The table lists the calculated lattice parameter a and effective electron mass of 15 crystals of space group P3m1 that contain sulfur, obtained with LDA in CP2K 2026.2. The mean atomic mass is not computed but derived from the chemical formula.

| crystal | a (Å) | electron mass (mₑ) | mean atomic mass (u) |
|---|---|---|---|
| Mg5HgS6 | 4.035 | 0.19 | 42.9 |
| Mg4TeSeS2 | 4.187 | 0.21 | 46.0 |
| Ga3InS4 | 3.604 | 0.16 | 56.5 |
| CdZnS2 | 3.900 | 0.13 | 60.5 |
| Zn3Cd3SeS5 | 3.943 | 0.12 | 64.4 |
| MgZnHgS3 | 3.956 | 0.11 | 64.4 |
| Zn2Sn2SeS3 | 3.778 | 0.43 | 67.9 |
| ZnCd7S8 | 4.052 | 0.11 | 69.3 |
| MgHgS2 | 4.080 | 0.09 | 72.3 |
| Zn3HgSe2S2 | 3.930 | 0.08 | 77.3 |
| GaIn3Se2S2 | 3.827 | 0.09 | 79.5 |
| Zn2CdHgSe2S2 | 4.018 | 0.06 | 83.2 |
| In4Se3S | 3.939 | 0.07 | 91.0 |
| HgPbS2 | 4.118 | 0.32 | 118.0 |
| Pb4TeSeS2 | 5.000 | 0.22 | 137.4 |

Among these crystals, Pb4TeSeS2 has the largest lattice parameter a, at 5.000 Å, and Ga3InS4 the smallest lattice parameter a, at 3.604 Å. No clear relation between lattice parameter a and mean atomic mass appears in these data.